Calculated values only: degree of spin polarisation near the Fermi level, density of states near the Fermi level and maximum atomic spin moment of 11 crystals of three elements, obtained with GPAW at the PBEsol level. Unlike the other columns, the mean atomic mass needs no calculation, only the formula.

\begin{tabular}{lrrrr}
\hline
crystal & degree of spin polarisation (\%) & mean atomic mass (u) & DOS within 0.2 eV of the Fermi level (states/eV per atom) & max. spin moment of an atom (μB) \\
\hline
FeBiI (Pmn2\_1) & 46 & 130.58 & 0.717 & 1.8 \\
Co3PtSi4 (Amm2) & 30 & 60.53 & 0.591 & 0.4 \\
MnNiP2 (P-3m1) & 13 & 43.89 & 0.495 & 1.7 \\
NiAgRh6 (P-6m2) & 27 & 98.00 & 1.630 & 1.0 \\
TaCrC2 (R-3m) & 32 & 64.24 & 0.555 & 1.6 \\
Ru2ReSi (Heusler) & 20 & 104.11 & 1.432 & 0.4 \\
CdFe2Ru (Heusler) & 57 & 81.29 & 1.265 & 2.7 \\
FeCo6Pd (Pmm2) & 66 & 64.48 & 0.923 & 2.6 \\
Zn2Fe3Au (P-3m1) & 43 & 82.54 & 0.635 & 2.4 \\
CrGe2S3 (Immm) & 100 & 48.91 & 0.262 & 3.3 \\
Fe2CoGe (F-43m) & 27 & 60.81 & 0.492 & 2.6 \\
\hline
\end{tabular}

Mean maximum atomic spin moment: 2.4 μB for the 5 crystals that contain iron, 1.4 μB for all others. A larger maximum atomic spin moment tends to come with a higher degree of spin polarisation near the Fermi level in this set. Compare MnNiP2 with Co3PtSi4. The maximum atomic spin moment of MnNiP2 is 1.7 μB, that of Co3PtSi4 0.4 μB, and yet the degree of spin polarisation near the Fermi level of MnNiP2 (13 %) is lower than that of Co3PtSi4 (30 %).